## Table of gap between filled and empty levels, distance to the site's neighbours and change in volume per atom for point defects in crystals that contain magnesium

Here is what I got for 6 point defects in crystals that contain magnesium. The table lists their gap between filled and empty levels, distance to the site's neighbours and change in volume per atom, all calculated with PBE in the unnamed plane-wave code.

```json
[
  {"crystal": "MgZnSi2N4", "crystal structure": "P2_1", "defect": "S-doped, cell of 32 atoms", "gap between filled and empty levels (eV)": 0.00, "mean distance to neighbours (Å)": 2.220, "change in volume (%)": 5.053},
  {"crystal": "Mg4ZnO5", "crystal structure": "R-3m", "defect": "In-doped, cell of 40 atoms", "gap between filled and empty levels (eV)": 0.00, "mean distance to neighbours (Å)": 2.251, "change in volume (%)": 3.068},
  {"crystal": "MgO", "crystal structure": "wurtzite", "defect": "2.78% N", "gap between filled and empty levels (eV)": 0.58, "mean distance to neighbours (Å)": 2.064, "change in volume (%)": 0.321},
  {"crystal": "Mg2ZnCd4HgTe8", "crystal structure": "Imm2", "defect": "12.5% Sb", "gap between filled and empty levels (eV)": 0.00, "mean distance to neighbours (Å)": 2.771, "change in volume (%)": -0.294},
  {"crystal": "MgGeP2", "crystal structure": "Pna2_1", "defect": "Si-doped, cell of 32 atoms", "gap between filled and empty levels (eV)": 1.41, "mean distance to neighbours (Å)": 2.273, "change in volume (%)": -0.772},
  {"crystal": "Mg2SiSnO6", "crystal structure": "R3", "defect": "Ti-doped, cell of 40 atoms", "gap between filled and empty levels (eV)": 3.57, "mean distance to neighbours (Å)": 1.993, "change in volume (%)": -1.309}
]
```

I see a tendency for a larger gap between filled and empty levels to come with a smaller change in volume per atom, with a few entries that don't follow it. I'd point to MgO with 2.78% N and Mg2ZnCd4HgTe8 with 12.5% Sb as one exception. The gap between filled and empty levels is 0.58 eV for MgO with 2.78% N and 0.00 eV for Mg2ZnCd4HgTe8 with 12.5% Sb, while the change in volume per atom is 0.321 % for MgO with 2.78% N and -0.294 % for Mg2ZnCd4HgTe8 with 12.5% Sb, so the change in volume per atom of MgO with 2.78% N is larger despite its larger gap between filled and empty levels. The 3 crystals that contain zinc have a mean gap between filled and empty levels of 0.00 eV, the others one of 1.85 eV.